Computed density of states near the Fermi level and maximum atomic spin moment of selected crystals of space group P4/mmm that contain oxygen

The table below lists the density of states near the Fermi level and maximum atomic spin moment of 11 crystals of space group P4/mmm that contain oxygen, calculated with PBE in GPAW. Whether all of these crystals can be made is not something this type of calculation can answer, and some exist only on paper.

```
crystal,DOS within 0.2 eV of the Fermi level (states/eV per atom),max. spin moment of an atom (μB)
NbFeSn2O6,0.303,3.211
FePbO2,0.574,2.872
BaCr2Bi2O,0.685,2.835
CoAgO2,0.908,2.549
BaFeCO2,0.335,2.307
SrFeCO2,0.348,2.162
Ce2AlFeO6,1.669,1.818
CsYV2O6,0.406,0.974
KLaRu2O6,0.704,0.326
AlNiBi2O6,0.102,0.193
TiNbPb2O6,0.255,0.066
```

The largest maximum atomic spin moment here is that of NbFeSn2O6, 3.211 μB, and the smallest is found for TiNbPb2O6, 0.066 μB. No clear trend links the maximum atomic spin moment to the density of states near the Fermi level in these results. The mean maximum atomic spin moment is 2.474 μB among the 5 crystals that contain iron and 1.157 μB among the remainder.